Computed maximum atomic spin moment and maximum gap near the Fermi level of some titanium-doped crystals that contain oxygen

Using VASP 6.6.1, the maximum atomic spin moment and maximum gap near the Fermi level of 13 titanium-doped crystals that contain oxygen were calculated with r2SCAN. The results are set out in the table below.

<table>
<tr><th>crystal</th><th>crystal structure</th><th>defect</th><th>max. spin moment of an atom (μB)</th><th>max. gap near the Fermi level (eV)</th></tr>
<tr><td>Na3VO4</td><td>I-42m</td><td>Ti-doped, cell of 32 atoms</td><td>0.220</td><td>4.02</td></tr>
<tr><td>LuYTa2O8</td><td>P2</td><td>Ti-doped, cell of 24 atoms</td><td>0.128</td><td>3.97</td></tr>
<tr><td>Li2TaSbO6</td><td>R3</td><td>Ti-doped, cell of 40 atoms</td><td>0.190</td><td>3.47</td></tr>
<tr><td>CaWO4</td><td>I4_1/a</td><td>Ti-doped, cell of 24 atoms</td><td>0.625</td><td>3.40</td></tr>
<tr><td>LuGaO3</td><td>P6_3cm</td><td>Ti-doped, cell of 30 atoms</td><td>0.836</td><td>3.38</td></tr>
<tr><td>In2Si2O7</td><td>C2/m</td><td>Ti-doped, cell of 44 atoms</td><td>0.866</td><td>3.34</td></tr>
<tr><td>K3TaO8</td><td>I-42m</td><td>Ti-doped, cell of 48 atoms</td><td>0.134</td><td>3.09</td></tr>
<tr><td>YVO4</td><td>I4_1/a</td><td>Ti-doped, cell of 24 atoms</td><td>0.176</td><td>2.92</td></tr>
<tr><td>KNbO3</td><td>R3m</td><td>Ti-doped, cell of 35 atoms</td><td>0.085</td><td>2.47</td></tr>
<tr><td>TaVO5</td><td>P4/nmm</td><td>Ti-doped, cell of 28 atoms</td><td>0.090</td><td>2.28</td></tr>
<tr><td>AlBiO3</td><td>R3c</td><td>Ti-doped, cell of 40 atoms</td><td>0.880</td><td>2.16</td></tr>
<tr><td>LiV2O5</td><td>Pnma</td><td>Ti-doped, cell of 32 atoms</td><td>0.941</td><td>1.64</td></tr>
<tr><td>SrBi2O6</td><td>P-31m</td><td>Ti-doped, cell of 27 atoms</td><td>0.144</td><td>1.55</td></tr>
</table>

There is no obvious connection here between maximum gap near the Fermi level and maximum atomic spin moment. The maximum gap near the Fermi level ranges from 1.55 eV for Ti-doped SrBi2O6 to 4.02 eV for Ti-doped Na3VO4.